Computed ionisation energy, minimum direct gap and electron affinity of films that contain aluminium

We calculate the ionisation energy, minimum direct gap and electron affinity of 11 films that contain aluminium with WC in SIESTA and collect the values in the table below. A relaxation with PBE provides the crystal structures used here.

```
crystal          crystal structure    film  ionisation energy (eV)  minimum direct gap (eV)  electron affinity (eV)
GaAlAs2(11-20)                 R3m  12.2 Å                    5.08                    1.188                     4.1
AlInCu2O4(010)                C2/m   7.7 Å                    4.79                    0.291                     4.5
AlGa2N3(11-20)                P3m1   8.0 Å                    5.55                    1.679                     3.9
Al2Ga3P5(11-20)                R3m   7.8 Å                    5.38                    1.562                     4.1
LaAlO3(100)                 I4/mcm   5.4 Å                    5.62                    3.833                     1.9
AlGa2P3(11-20)                P3m1   3.9 Å                    5.62                    2.098                     3.6
Al2Ga2AsP3(010)                 Cm   3.9 Å                    5.65                    2.115                     3.7
BaAl2Si2(010)                 Pnma   4.3 Å                    3.28                    0.488                     2.8
YAlO3(11-20)                  R-3c   5.3 Å                    6.19                    4.112                     2.1
AlInBAs3(11-20)               P3m1   3.9 Å                    5.34                    1.466                     3.9
Ga3AlN4(010)                    Cm   8.0 Å                    5.74                    1.857                     3.9
```

The electron affinity and the minimum direct gap largely move in opposite directions. AlGa2N3(11-20) and BaAl2Si2(010) go against this tendency: AlGa2N3(11-20) has the larger electron affinity (3.9 eV against 2.8 eV), yet its minimum direct gap is larger (1.679 eV against 0.488 eV). AlInCu2O4(010) has the largest electron affinity in the table, 4.5 eV, and LaAlO3(100) the smallest, 1.9 eV. Of the crystals, 3 contain oxygen. Their mean electron affinity is 2.8 eV, compared with 3.8 eV for the rest.